# Calculated density of states near the Fermi level and Fermi velocity for elemental crystals

The table below lists density of states near the Fermi level and Fermi velocity for 10 elemental crystals, calculated with rSCAN in VASP.

| crystal | DOS within 0.2 eV of the Fermi level (states/eV per atom) | mean Fermi velocity (×10⁵ m/s) |
|---|---|---|
| Bi (Pm-3m) | 0.519 | 17.704 |
| Sn (I4/mmm) | 0.497 | 16.147 |
| Ag (hcp) | 0.266 | 14.186 |
| Ag (P6_3/mmc) | 0.265 | 14.145 |
| Al (P6_3/mmc) | 0.368 | 13.401 |
| Cu (hcp) | 0.305 | 10.666 |
| Ru (hcp) | 0.789 | 6.666 |
| Zr (bcc) | 1.751 | 4.127 |
| Zr (hcp) | 0.854 | 3.760 |
| Ti (bcc) | 2.202 | 3.049 |

At the top of the Fermi velocity range is Bi with 17.704 ×10⁵ m/s. At the bottom is Ti with 3.049 ×10⁵ m/s. The table shows a tendency for density of states near the Fermi level to be lower where Fermi velocity is higher. The tendency does not hold for Bi and Ag (P6_3/mmc). With Fermi velocity values of 17.704 ×10⁵ m/s and 14.145 ×10⁵ m/s, the density of states near the Fermi level of Bi is higher: 0.519 states/eV per atom against 0.265 states/eV per atom. Sn and Cu also break the tendency. Sn has the higher Fermi velocity of the two, 16.147 ×10⁵ m/s against 10.666 ×10⁵ m/s, but its density of states near the Fermi level of 0.497 states/eV per atom is higher than the 0.305 states/eV per atom of Cu.